The following table collects the net spin moment per atom, formation energy and density of states near the Fermi level for 8 crystals that contain iron. Every entry comes from a calculation with PBE in GPAW 26.7.0.

```
crystal            net moment per atom (μB)  formation energy (eV/atom)  DOS within 0.2 eV of the Fermi level (states/eV per atom)
Fe3Mo3Ge2 (Pmmm)                        0.8                       0.041                                                        0.8
Fe4Co3Pd (P4/mmm)                       2.1                       0.003                                                        0.8
Fe2Co3Pd3 (Pmmm)                        1.5                      -0.002                                                        0.9
Fe2RuBiO6 (R3)                          0.1                      -1.025                                                        0.5
Sc2MnFeO6 (Fm-3m)                       0.5                      -1.894                                                        0.5
K2LiFeH6 (P4/mmm)                       0.2                      -0.005                                                        0.5
Fe3C2 (I4/mmm)                          0.8                       0.351                                                        1.0
FePdB2 (Amm2)                           0.4                      -0.096                                                        0.4
```

As a rule, density of states near the Fermi level and net spin moment per atom move together in this table. A higher density of states near the Fermi level tends to come with a larger net spin moment per atom, though not in every case. A departure from this is found for Fe3C2 and Fe4Co3Pd. Although the density of states near the Fermi level of Fe3C2 is higher (1.0 states/eV per atom versus 0.8 states/eV per atom), its net spin moment per atom is smaller (0.8 μB versus 2.1 μB). Fe2RuBiO6 and FePdB2 also go against the tendency. The density of states near the Fermi level of Fe2RuBiO6 is higher (0.5 states/eV per atom versus 0.4 states/eV per atom), and still the net spin moment per atom of Fe2RuBiO6, at 0.1 μB, is smaller than that of FePdB2, at 0.4 μB. Splitting the table helps here. The 3 crystals that contain palladium average 1.3 μB in net spin moment per atom, while the rest average 0.5 μB. Of all the crystals listed, Fe4Co3Pd has the largest net spin moment per atom, 2.1 μB, while Fe2RuBiO6 has the smallest, 0.1 μB.